Calculated lattice parameter a and minimum direct gap of crystals of space group P3m1 that contain nitrogen

The table below gives the lattice parameter a and minimum direct gap for 12 crystals of space group P3m1 that contain nitrogen. All values were obtained from optB88-vdW calculations carried out in SIESTA 5.4.2.

| crystal | a (Å) | minimum direct gap (eV) |
|---|---|---|
| AlGaIn4N6 | 3.4565 | 0.2 |
| GaBPN | 3.2282 | 0.5 |
| InAlN2 | 3.3607 | 0.6 |
| AlGaInN3 | 3.3082 | 0.8 |
| Ga3InB2N6 | 3.0873 | 1.0 |
| Al2InN3 | 3.2640 | 1.2 |
| AlBPN | 3.1931 | 1.5 |
| YScAlN3 | 3.2142 | 1.6 |
| ScAlInN3 | 3.1607 | 2.3 |
| YAlN2 | 3.4731 | 2.6 |
| GaAlN2 | 3.1786 | 2.7 |
| ScAlN2 | 3.3269 | 3.1 |

The lattice parameter a does not follow the minimum direct gap in any clear way across the table. The mean lattice parameter a is 3.1695 Å among the 3 crystals that contain boron and 3.3048 Å among the remaining ones.